The table below gives the density, band gap, effective electron mass and volume per atom for 6 crystals that contain carbon. All values were obtained from r2SCAN calculations carried out in the unnamed plane-wave code.

| crystal | density (g/cm³) | band gap (eV) | electron mass (mₑ) | volume per atom (Å³) |
|---|---|---|---|---|
| AgC2N3 (Cmcm) | 3.36 | 3.311 | 0.4 | 14.3 |
| CuSeCN (R3m) | 3.58 | 2.165 | 0.5 | 19.5 |
| TiC2O6 (C222) | 2.75 | 3.078 | 2.0 | 11.3 |
| TiSiC2 (P6_3mc) | 3.55 | 1.203 | 0.4 | 11.7 |
| Si3SnC4 (P-43m) | 4.50 | 2.045 | 0.5 | 11.6 |
| CuAg2Se2C3SN3 (Cm) | 3.41 | 2.158 | 0.5 | 22.2 |

In general, the band gap decreases as the density increases, so that a higher density mostly goes with a smaller band gap. Comparing AgC2N3 and TiC2O6 shows a deviation from this behaviour, since AgC2N3 combines a higher density (3.36 g/cm³ against 2.75 g/cm³) with a band gap that is larger (3.311 eV against 3.078 eV). The density of AgC2N3 (3.36 g/cm³) is close to that of CuAg2Se2C3SN3 (3.41 g/cm³), while the band gap of AgC2N3 (3.311 eV) departs clearly from that of CuAg2Se2C3SN3 (2.158 eV).